For 13 crystals of space group Pm, the formation energy, effective hole mass, effective electron mass and mean nearest-neighbour distance were calculated with r2SCAN using VASP 6.6.1. The results are given in the table below.

```
crystal         formation energy (eV/atom)  hole mass (mₑ)  electron mass (mₑ)  mean nearest-neighbour distance (Å)
HfWO5                               -2.847             2.2               0.744                                 1.89
Al3InO6                             -2.716             2.9               0.380                                 1.83
MgZnGa2In2O8                        -2.098             1.8               0.247                                 1.98
Mg3Zn4CdO8                          -2.071             0.9               0.270                                 1.98
MgZnCd2O4                           -1.729             0.6               0.190                                 2.03
Bi4Se4IBr3                          -0.653             1.2               0.353                                 2.85
Cd5Te3SeS                           -0.614             0.2               0.098                                 2.69
AlGa2As3                            -0.512             0.2               0.084                                 2.45
Zn5HgTe6                            -0.494             0.2               0.092                                 2.66
Al5In3Sb3As2P3                      -0.385             0.2               0.132                                 2.49
AlGaInSbAs2                         -0.359             0.1               0.052                                 2.53
Si5SnC6                             -0.103             0.6               0.294                                 1.90
Al3Ga5C6                             0.164             0.5               0.248                                 1.99
```

With 0.164 eV/atom, Al3Ga5C6 showed the highest formation energy of all entries. At the other end, the formation energy of HfWO5 was -2.847 eV/atom. Crystals with a higher formation energy generally had a smaller effective hole mass, although the trend was not strict. An exception was Si5SnC6, whose formation energy of -0.103 eV/atom exceeded the -0.614 eV/atom of Cd5Te3SeS, while its effective hole mass of 0.6 mₑ was larger than the 0.2 mₑ of Cd5Te3SeS. Grouping the crystals showed that the 5 that contain oxygen had an average formation energy of -2.292 eV/atom, while the remaining ones had an average of -0.369 eV/atom.

The calculations say nothing about whether each of these crystals can be prepared. Some have only been proposed in theory.